### Calculated surface energy and work function of films that contain phosphorus

The table lists the surface energy and work function of 8 films that contain phosphorus, as calculated at the PBEsol level with Quantum ESPRESSO.

```
crystal        crystal structure    film  surface energy (J/m²)  work function (eV)
Al2SbP(11-20)                R3m   6.2 Å                    0.7                 5.1
CaGeBP(100)               P4/nmm  10.0 Å                    0.8                 3.8
BaCu2AsP(100)               I4mm   4.1 Å                    0.8                 4.5
PdP2(001)                   C2/c   5.0 Å                    1.5                 5.1
WP2(010)                  Cmc2_1  22.3 Å                    1.7                 5.0
TiWAsP(010)                 Imm2   5.0 Å                    2.4                 4.4
MnP(001)                    Pnma  11.6 Å                    2.4                 5.0
TaNbP2(010)                   Cm   6.6 Å                    2.9                 4.8
```

The surface energy and the work function appear to be unrelated within this set.